A table of point defects in crystals that contain sulfur: change in volume per atom and distance to the site's neighbours

The table brings together 13 point defects in crystals that contain sulfur and their change in volume per atom and distance to the site's neighbours, every figure the result of a calculation with GFN1-xTB, run in tblite.

| crystal | crystal structure | defect | change in volume (%) | mean distance to neighbours (Å) |
|---|---|---|---|---|
| WMoSe2S2 | Pm | 12.5% Cl | 0.59 | 2.68 |
| Nb3S4 | P6_3/m | P-doped, cell of 28 atoms | −0.36 | 2.58 |
| WS2 | P6_3/mmc | Cl-doped, cell of 24 atoms | 1.07 | 2.62 |
| Mo4SeS7 | Cm | 14.3% Cl | 3.35 | 2.86 |
| WSeS | Cm | 25% As | −4.60 | 2.53 |
| W4Se5S3 | P3m1 | 20% Cl | 0.55 | 2.69 |
| W2SeS3 | P3m1 | 12.5% V | −1.92 | 2.38 |
| WMoSeS3 | P3m1 | Nb-doped, cell of 36 atoms | −0.47 | 2.47 |
| WMoS4 | P-6m2 | In-doped, −3% biaxial strain in the (0001) plane, cell of 24 atoms | −1.19 | 2.49 |
| PtS | P4_2/mmc | N-doped, −1% biaxial strain in the (001) plane, cell of 32 atoms | −0.99 | 2.01 |
| MoS2 | P6_3/mmc | Nb-doped, +1.5% biaxial strain in the (0001) plane, cell of 24 atoms | −0.99 | 2.42 |
| Mo2SeS3 | Pmn2_1 | 16.7% P | −3.66 | 2.51 |
| W3MoSe5S3 | P3m1 | Cl-doped, cell of 36 atoms | −0.01 | 2.67 |

The distance to the site's neighbours and the change in volume per atom move together for most of these crystals, a larger distance to the site's neighbours generally coming with a larger change in volume per atom. The comparison of WSeS with 25% As with N-doped PtS goes against the trend. With 2.53 Å to 2.01 Å, WSeS with 25% As has the larger distance to the site's neighbours, but with −4.60 % to −0.99 %, its change in volume per atom is the smaller of the two. For distance to the site's neighbours, Mo4SeS7 with 14.3% Cl sits at the upper end of the table with 2.86 Å and N-doped PtS at the lower end with 2.01 Å.